The table lists the density of states near the Fermi level, product of resistivity and mean free path and Drude plasma energy of 8 crystals that contain boron. We calculate all values with PBE in VASP. Before computing these values, we optimize the structures with PBEsol.

```
crystal  structure  DOS within 0.2 eV of the Fermi level (states/eV per atom)  resistivity × mean free path (×10⁻¹⁶ Ω m²)  Drude plasma energy (eV)
TaB2        P6/mmm                                                       0.32                                       5.696                       9.2
TiB2        P6/mmm                                                       0.13                                      22.679                       3.6
HfB2        P6/mmm                                                       0.10                                      21.506                       4.8
NbB2        P6/mmm                                                       0.33                                       6.046                       8.5
VB2         P6/mmm                                                       0.39                                       7.173                       6.1
NiB           Cmcm                                                       0.28                                      10.887                       4.9
ZrB2        P6/mmm                                                       0.10                                      22.726                       4.5
NbB           Cmcm                                                       0.23                                      13.950                       4.9
```

The density of states near the Fermi level drops steadily through VB2 0.39 states/eV per atom, NbB2 0.33 states/eV per atom, TaB2 0.32 states/eV per atom, where a single element descends its group. The product of resistivity and mean free path and the density of states near the Fermi level run in opposite directions: where the product of resistivity and mean free path is larger, the density of states near the Fermi level is usually lower. One exception is VB2: its product of resistivity and mean free path is larger than that of TaB2 (7.173 ×10⁻¹⁶ Ω m² against 5.696 ×10⁻¹⁶ Ω m²), yet its density of states near the Fermi level is higher (0.39 states/eV per atom against 0.32 states/eV per atom).